This table gives calculated values of the maximum zone-centre phonon frequency without LO shift and birefringence for 12 crystals that contain gallium. The calculations used PBE and were carried out in VASP.

```json
[
  {"crystal": "GaTlF4 (I-4m2)", "max. phonon at Γ, no LO shift (cm⁻¹)": 569.57, "birefringence, extraordinary less ordinary index": 0.025},
  {"crystal": "Sr2TaGaO6 (I4/m)", "max. phonon at Γ, no LO shift (cm⁻¹)": 806.67, "birefringence, extraordinary less ordinary index": 0.013},
  {"crystal": "GaF3 (R-3c)", "max. phonon at Γ, no LO shift (cm⁻¹)": 620.93, "birefringence, extraordinary less ordinary index": 0.009},
  {"crystal": "GaN (rock salt)", "max. phonon at Γ, no LO shift (cm⁻¹)": 209.55, "birefringence, extraordinary less ordinary index": 0.000},
  {"crystal": "Ga4AsP3 (P-43m)", "max. phonon at Γ, no LO shift (cm⁻¹)": 338.03, "birefringence, extraordinary less ordinary index": 0.000},
  {"crystal": "GaP (zinc blende)", "max. phonon at Γ, no LO shift (cm⁻¹)": 343.62, "birefringence, extraordinary less ordinary index": 0.000},
  {"crystal": "GaCo4AuS8 (F-43m)", "max. phonon at Γ, no LO shift (cm⁻¹)": 420.78, "birefringence, extraordinary less ordinary index": 0.000},
  {"crystal": "AlGaO3 (R3c)", "max. phonon at Γ, no LO shift (cm⁻¹)": 683.79, "birefringence, extraordinary less ordinary index": -0.028},
  {"crystal": "LaYGa2O6 (R32)", "max. phonon at Γ, no LO shift (cm⁻¹)": 664.88, "birefringence, extraordinary less ordinary index": -0.078},
  {"crystal": "YGaO3 (R-3c)", "max. phonon at Γ, no LO shift (cm⁻¹)": 671.35, "birefringence, extraordinary less ordinary index": -0.082},
  {"crystal": "Ga2TeS2 (I4_1md)", "max. phonon at Γ, no LO shift (cm⁻¹)": 357.15, "birefringence, extraordinary less ordinary index": -0.107},
  {"crystal": "LiGaO2 (P6_3/mmc)", "max. phonon at Γ, no LO shift (cm⁻¹)": 920.66, "birefringence, extraordinary less ordinary index": -0.241}
]
```

Among the crystals in the table, GaTlF4 has the highest birefringence, at 0.025, and LiGaO2 has the lowest birefringence, at -0.241. The values given here reveal no systematic dependence of the birefringence on the maximum zone-centre phonon frequency without LO shift.